Here we collect 9 crystals of space group Amm2 that contain sulfur and their shear modulus, transverse speed of sound, longitudinal speed of sound and bulk modulus. Every value was calculated with PBEsol, using VASP 6.6.1.

```
crystal,shear modulus (GPa),transverse speed of sound (km/s),longitudinal speed of sound (km/s),bulk modulus (GPa)
ZnCd3Te3S,14.85,1.6,3.39,45.1
ZnCd3TeSe2S,16.25,1.7,3.63,50.8
ZnCd2HgS4,19.64,1.9,4.07,64.2
Y3BiSeSO4,28.05,2.1,4.46,89.3
Mg2Cd2SeS3,16.95,2.1,4.57,57.0
Mg3ZnTeSe2S,16.83,2.1,4.40,48.4
Mg4GaInAg2S8,18.04,2.3,4.96,61.7
MgZn2CdS4,24.03,2.5,5.11,68.4
Zn4TeS3,30.45,2.5,4.80,68.5
```

In terms of longitudinal speed of sound, ZnCd3Te3S sits at the low end with 3.39 km/s and MgZn2CdS4 at the high end with 5.11 km/s. There is a rough trend that the longitudinal speed of sound is higher where the transverse speed of sound is higher.

Zn4TeS3 and Mg4GaInAg2S8 go the other way. Although the transverse speed of sound of Zn4TeS3 (2.5 km/s) is higher than that of Mg4GaInAg2S8 (2.3 km/s), the longitudinal speed of sound of Zn4TeS3 (4.80 km/s) is lower than that of Mg4GaInAg2S8 (4.96 km/s). If we split the table, the 4 crystals that contain magnesium average 4.76 km/s in longitudinal speed of sound, and the remaining ones 4.07 km/s.